Longitudinal speeds of sound in crystals that contain indium

Calculations with PET-OMat-S in UPET give the longitudinal speeds of sound shown here. The set holds 10 crystals that contain indium. The calculations do not give the mean atomic mass. It follows directly from the formula.

| crystal | structure | longitudinal speed of sound (km/s) | mean atomic mass (u) |
|---|---|---|---|
| YSc2In2N5 | I4mm | 7.0 | 47.85 |
| AlGaInN3 | Imm2 | 7.0 | 42.26 |
| Sc2Al2GaInN6 | Cm | 7.4 | 34.37 |
| GaInCd4Ag2Se8 | Amm2 | 3.5 | 92.61 |
| ZnInCdCuS4 | I-4 | 4.6 | 60.55 |
| InCuPd2 | I4/mmm | 4.4 | 97.80 |
| InTlCu2Se2S2 | P-4 | 3.8 | 83.54 |
| GaIn3Sb2As2 | Pmm2 | 3.7 | 100.94 |
| AlGaInTe3 | C2/m | 3.2 | 99.05 |
| In4SbAsP2 | R3m | 4.0 | 89.74 |

Sc2Al2GaInN6 has the highest longitudinal speed of sound in the table, at 7.4 km/s. AlGaInTe3 has the lowest longitudinal speed of sound, at 3.2 km/s. As a rule, a higher longitudinal speed of sound goes with a lower mean atomic mass. Some crystals may not follow it. Not every crystal fits. InCuPd2 has a higher longitudinal speed of sound than InTlCu2Se2S2 (4.4 km/s against 3.8 km/s), but a higher mean atomic mass (97.80 u against 83.54 u).